Crystals of space group P4/mmm: elastic constant C12 and product of resistivity and mean free path

Here is a table of 17 crystals of space group P4/mmm with their elastic constant C12 and product of resistivity and mean free path, all calculated with PBE in VASP.

```
crystal  C12 (GPa)  resistivity × mean free path (×10⁻¹⁶ Ω m²)
FePd            67                                        8.07
Al2RhIr        162                                       17.70
ZrVC2          149                                       10.55
ZrTaC2         177                                        9.98
Fe2PdPt         74                                        8.33
MnNi           142                                        8.50
Al2NiRh        136                                       11.17
CaCuO2         147                                       18.94
HfNbC2         170                                        9.96
NiAu           151                                        6.90
ZrHfC2         133                                       30.77
AuPd           114                                        9.73
ZrHfGe2        127                                       37.35
TiTaCo2        146                                        9.84
LaSnPb2         40                                       10.85
HfTaC2         180                                        9.88
AgPt            89                                        8.76
```

The product of resistivity and mean free path is largest for ZrHfGe2, with 37.35 ×10⁻¹⁶ Ω m², and smallest for NiAu, with 6.90 ×10⁻¹⁶ Ω m². I could not see any consistent connection between the products of resistivity and mean free path and the elastic constants C12 in this set. Averaged over the 4 entries that contain zirconium, the product of resistivity and mean free path is 22.16 ×10⁻¹⁶ Ω m², compared with 10.66 ×10⁻¹⁶ Ω m² for the remaining ones.